The table collects PBE results from CP2K 2026.2 for the degree of spin polarisation near the Fermi level and maximum atomic spin moment of 10 crystals of space group P3m1 that contain sulfur. All crystal structures are relaxed beforehand with PBE+D3(BJ). The calculations do not produce the mean atomic mass, which follows from the chemical formula.

\begin{tabular}{lrrr}
\hline
crystal & degree of spin polarisation (\%) & max. spin moment of an atom (μB) & mean atomic mass (u) \\
\hline
VSn2Se3S3 & 73 & 1.6 & 69 \\
VSnSe2S2 & 74 & 1.5 & 65 \\
V2TeSeS2 & 58 & 1.2 & 62 \\
VMoSeS3 & 51 & 0.9 & 54 \\
VMoSe2S2 & 39 & 0.9 & 61 \\
TiWTeS3 & 46 & 0.5 & 76 \\
Re2TeSeS2 & 15 & 0.5 & 107 \\
ReMo2S6 & 20 & 0.4 & 63 \\
NbReSe3S & 10 & 0.3 & 91 \\
ReMoSe3S & 7 & 0.2 & 92 \\
\hline
\end{tabular}

- Of all crystals listed, VSn2Se3S3 shows the largest maximum atomic spin moment, at 1.6 μB, while ReMoSe3S shows the smallest, at 0.2 μB.
- Crystals with a higher degree of spin polarisation near the Fermi level tend to have a larger maximum atomic spin moment as well, although the trend is not strict.
- The tendency does not hold for VSnSe2S2 and VSn2Se3S3. With a degree of spin polarisation near the Fermi level of 74 %, VSnSe2S2 exceeds VSn2Se3S3 (73 %) in this respect, but its maximum atomic spin moment of 1.5 μB is smaller than that of VSn2Se3S3, which is 1.6 μB.
- Separating the 5 crystals that contain vanadium from the rest gives mean values of maximum atomic spin moment of 1.2 μB and 0.4 μB, respectively.